# Computed distance to the site's neighbours, change in volume per atom and maximum gap near the Fermi level of silicon-doped crystals

Below are the distance to the site's neighbours, change in volume per atom and maximum gap near the Fermi level of 12 silicon-doped crystals. These were computed, not measured. We used PBEsol as run in VASP 6.6.1.

```
crystal   crystal structure                      defect  mean distance to neighbours (Å)  change in volume (%)  max. gap near the Fermi level (eV)
ScZnAlO4                R3m  Si-doped, cell of 28 atoms                            1.762                 0.417                                2.95
Al2Ga3N5                 Cm  Si-doped, cell of 30 atoms                            1.785                −0.247                                2.51
VPO5                   C2/m  Si-doped, cell of 28 atoms                            1.640                 2.153                                1.76
Ga5InN6                  R3  Si-doped, cell of 24 atoms                            1.778                −0.476                                1.31
GaIn3P4               P-43m  Si-doped, cell of 32 atoms                            2.502                 0.432                                0.66
CdP2                 I4_122  Si-doped, cell of 24 atoms                            2.271                 0.571                                0.65
Sc3InN4              I4/mmm  Si-doped, cell of 32 atoms                            2.086                −2.448                                0.49
MnNiO3                  R-3  Si-doped, cell of 40 atoms                            1.828                 0.189                                0.48
Sc3Al2N5               C2/m  Si-doped, cell of 30 atoms                            2.387                 6.052                                0.37
Al5Sb4As                R3m  Si-doped, cell of 40 atoms                            2.445                −1.323                                0.35
V3Ga3N8                  Pm  Si-doped, cell of 28 atoms                            1.851                 1.701                                0.35
AlCuTeS          I2_12_12_1  Si-doped, cell of 32 atoms                            2.479                 0.093                                0.24
```

The largest maximum gap near the Fermi level belonged to Si-doped ScZnAlO4. It came to 2.95 eV. The smallest belonged to Si-doped AlCuTeS, at 0.24 eV. Maximum gap near the Fermi level and distance to the site's neighbours tended to move in opposite directions. A larger maximum gap near the Fermi level usually came with a smaller distance to the site's neighbours.

An exception appeared with Si-doped GaIn3P4. Its maximum gap near the Fermi level of 0.66 eV exceeded the 0.35 eV of Si-doped V3Ga3N8. Its distance to the site's neighbours of 2.502 Å was nonetheless larger than that of Si-doped V3Ga3N8, which was 1.851 Å. Among the crystals that contain oxygen, 3 in all, the maximum gap near the Fermi level averaged 1.73 eV. The remaining crystals averaged 0.77 eV.